### Effective electron mass and band gap calculated for crystals of three elements

The 8 crystals of three elements in the table below were treated with PBEsol in VASP, and their calculated effective electron mass and band gap are listed.

| crystal | structure | electron mass (mₑ) | band gap (eV) |
|---|---|---|---|
| Na5Li3O4 | P-43m | 0.40 | 2.7 |
| YGa2N3 | C2/c | 0.18 | 1.7 |
| Rb2CdI4 | I4/mmm | 0.45 | 1.6 |
| NaTaN2 | R-3m | 0.59 | 1.2 |
| ZrZnO3 | I4/mcm | 0.24 | 0.6 |
| AlB2As3 | I-4m2 | 0.33 | 0.5 |
| HgPbS2 | P-4m2 | 0.26 | 0.4 |
| MnIn2F4 | I4/mmm | 0.39 | 0.3 |

No clear relationship between the band gap and the effective electron mass is apparent in this table.